None of the values below were measured. The lattice parameter a and lattice parameter b of these 8 crystals of space group Cmcm that contain iodine were calculated with r2SCAN in GPAW.

```
crystal	a (Å)	b (Å)
TlI	4.68	13.0811
CsPbI3	4.78	15.8383
TlPbI3	4.66	15.2176
CuI	3.82	13.7892
AuI	4.12	14.1384
KI	4.52	13.4333
SrTlI3	4.74	15.3860
InI	4.88	12.8357
```

Looking at lattice parameter a alone, InI leads with 4.88 Å, and CuI trails with 3.82 Å. Whatever connection there may be between lattice parameter a and lattice parameter b, it does not show up in these numbers.